For 12 point defects in crystals that contain sulfur, the maximum shift of a host atom, defect formation energy and outward shift of the neighbours were calculated with SevenNet-0 using SevenNet 0.13.0, and the results are collected below.

```
crystal    crystal structure                                                                                defect  max. shift of a host atom (Å)  defect formation energy (eV)  mean outward shift of neighbours (Å)
Mg5ZnS6                 Cmmm                                            Mg vacancy (site 2 of 3), cell of 23 atoms                            0.1                          4.64                                  0.05
InCuSeS                 Pmm2                                                          Cu vacancy, cell of 31 atoms                            0.1                          0.33                                 -0.02
CaGa2S4                 Cccm                                                   Ga-on-Ca antisite, cell of 28 atoms                            0.1                          4.44                                  0.06
Cd5HgSe5S                 R3                                            Se vacancy (site 3 of 3), cell of 23 atoms                            1.5                          2.12                                 -0.47
GeS2                       –                                             Ge-on-S antisite, sheet, cell of 36 atoms                            0.5                          1.57                                  0.12
RbLaS2                  R-3m           La-on-Rb antisite, −2% biaxial strain in the (0001) plane, cell of 28 atoms                            0.3                         -0.38                                 -0.29
ZnS              zinc blende                                                          Zn vacancy, cell of 31 atoms                            0.1                          1.63                                 -0.05
ZnHgS2                    Cm                                     Hg-on-Zn antisite (site 1 of 3), cell of 36 atoms                            0.2                          1.36                                  0.19
AlGaCu2S4                I-4  Cu vacancy (site 2 of 2), +2.25% biaxial strain in the (001) plane, cell of 31 atoms                            0.1                          0.27                                 -0.02
PbS                rock salt                                                    Pb-on-S antisite, cell of 32 atoms                            0.1                          3.17                                  0.10
Nb4GaS8                F-43m                                                          Nb vacancy, cell of 25 atoms                            0.1                          2.92                                 -0.01
Li2S            antifluorite                                                          Li vacancy, cell of 47 atoms                            0.2                         -0.04                                  0.13
```

Of all entries, the Hg-on-Zn antisite in ZnHgS2 has the largest outward shift of the neighbours, at 0.19 Å, and the Se vacancy in Cd5HgSe5S the smallest outward shift of the neighbours, at -0.47 Å. Compared across the table, outward shift of the neighbours and defect formation energy follow no evident pattern. The defects are neutral, and their energies refer to atoms exchanged with the pure elements.